Calculated formation energy and volume per atom of crystals of space group Cmmm

Here we look at 10 crystals of space group Cmmm. Their formation energy and volume per atom, given in the table, come from calculations with PBEsol carried out in VASP 6.6.1. The mean atomic mass is simply obtained from the formula of each crystal, not from the calculations.

```
crystal    mean atomic mass (u)  formation energy (eV/atom)  volume per atom (Å³)
ZnPb3Te4                  149.7                      -0.271                  30.7
TaAlS4                     56.0                      -0.913                  19.4
W2MoS3O6                   54.7                      -1.203                  18.2
TiAl8Ir3                   70.0                      -0.463                  17.5
HfNbAl6                    54.2                      -0.407                  16.3
TaW3                      183.1                      -0.062                  16.1
TaVAl6                     49.2                      -0.296                  15.1
AgPF4                      35.8                      -1.455                  14.7
NbMo3O8                    42.4                      -2.196                  11.1
Zr2NbRuN4                  54.1                      -1.091                  11.0
```

- The volume per atom is largest for ZnPb3Te4, at 30.7 Å³, and smallest for Zr2NbRuN4, at 11.0 Å³.
- If we order the crystals by volume per atom, the mean atomic mass mostly increases along the list, so a larger volume per atom tends to come with a higher mean atomic mass.
- A case that runs against it is TaAlS4, whose volume per atom of 19.4 Å³ exceeds the 16.1 Å³ of TaW3, while its mean atomic mass of 56.0 u is lower than the value for TaW3, 183.1 u.
- A second exception appears when AgPF4 is compared with Zr2NbRuN4. AgPF4 has the larger volume per atom (14.7 Å³ against 11.0 Å³), yet its mean atomic mass of 35.8 u is lower than the 54.1 u found for Zr2NbRuN4.
- If we split the table, the 3 crystals that contain niobium come to a mean volume per atom of 12.8 Å³, and the remaining ones to 18.8 Å³.